### Ionisation energy and minimum direct gap for a set of films that contain sulfur

The table lists the ionisation energy and minimum direct gap of 9 films that contain sulfur. All values were calculated with LDA in SIESTA. The structures used here had first been relaxed with PBE.

| crystal | crystal structure | film | ionisation energy (eV) | minimum direct gap (eV) |
|---|---|---|---|---|
| Cd2SeS(11-20) | P3m1 | 8.6 Å | 6.23 | 1.71 |
| Pb2SeS(11-20) | R-3m | 8.6 Å | 4.82 | 1.25 |
| Pb6Te2SeS3(110) | P2/m | 7.6 Å | 4.99 | 0.75 |
| Zn4SeS3(010) | Cm | 3.9 Å | 6.38 | 3.05 |
| Li3PS4(100) | I-42m | 5.6 Å | 5.60 | 2.54 |
| NaS(11-20) | P6_3/mmc | 11.3 Å | 4.06 | 1.09 |
| Zn3Se2S(11-20) | P3m1 | 6.0 Å | 6.12 | 2.22 |
| SnPbSeS(11-20) | R3m | 8.5 Å | 4.68 | 1.12 |
| ZnS(10-10) | P6_3mc | 11.1 Å | 5.15 | 0.82 |

A higher ionisation energy tended to go with a larger minimum direct gap in this table. Cd2SeS(11-20) and Li3PS4(100) did not fit this. The ionisation energy of Cd2SeS(11-20) was higher (6.23 eV against 5.60 eV), but its minimum direct gap, 1.71 eV, was smaller than the 2.54 eV of Li3PS4(100). Pb6Te2SeS3(110) compared with NaS(11-20) is an exception too. Although the ionisation energy of Pb6Te2SeS3(110) is higher (4.99 eV against 4.06 eV), its minimum direct gap is smaller: 0.75 eV against 1.09 eV.